Calculated density of states near the Fermi level, density and formation energy across crystals that contain titanium

The table lists 18 crystals that contain titanium. For each one it gives the density of states near the Fermi level, density and formation energy. All values were calculated with PBE in VASP.

```
crystal     structure  DOS within 0.2 eV of the Fermi level (states/eV per atom)  density (g/cm³)  formation energy (eV/atom)
HfTi3NbN5         R3m                                                        0.4              7.8                       -1.58
Ti2TaCN2         P3m1                                                        0.6              8.3                       -0.96
TiPt             Pmma                                                        1.0             12.9                       -0.93
TiGaNiCu         P4mm                                                        0.5              7.2                       -0.27
TiTaVC2           R3m                                                        0.4              8.6                       -0.62
TiTaNb2          P4mm                                                        1.7              9.6                        0.04
TiAlN2          P-4m2                                                        0.6              3.7                       -1.20
BaTiO2            R3m                                                        0.7              4.9                       -2.10
Ti2GeC       P6_3/mmc                                                        0.4              5.6                       -0.85
Hf3TiCN3         I4mm                                                        0.3             11.5                       -1.59
TiMoSi2Ge2       F222                                                        0.5              6.4                       -0.35
Hf2Ti2VN5      I4/mmm                                                        0.5              9.1                       -1.56
Li2ScTiRh4       R-3m                                                        0.5              7.6                       -0.61
TiAl             R-3m                                                        1.1              3.7                       -0.19
TiTa2VC4       P4/mmm                                                        0.4             10.0                       -0.68
TiCo6Mo        P4/mmm                                                        1.0              9.0                       -0.16
TiNiRuW          P4mm                                                        0.9             11.3                       -0.16
TiTaSiGe         Pmmn                                                        0.5              8.6                       -0.34
```

Does the formation energy follow the density here? Not in any clear way. Hf3TiCN3 and TiNiRuW have nearly the same density, 11.5 g/cm³ and 11.3 g/cm³. Their formation energy differs clearly, though: -1.59 eV/atom against -0.16 eV/atom.